## Calculated mean nearest-neighbour distance and band gap for single layers that contain bromine

This table lists the mean nearest-neighbour distance and band gap of 7 single layers that contain bromine, calculated with AM05 in SIESTA.

```
crystal	mean nearest-neighbour distance (Å)	band gap (eV)
MgBr2	2.70	5.15
TiCdBr6	2.55	1.46
TiCdBrCl5	2.40	1.83
CrNiS2Br2	2.34	0.00
CrCoS2Br2	2.33	0.00
NaSbBr4	2.84	1.98
MnCrS2Br2	2.41	0.00
```

A larger band gap goes, for most of the crystals, with a larger mean nearest-neighbour distance. The tendency does not hold for MgBr2 and NaSbBr4. Although the band gap of MgBr2 is larger (5.15 eV compared with 1.98 eV), its mean nearest-neighbour distance, 2.70 Å, is smaller than that of NaSbBr4, 2.84 Å.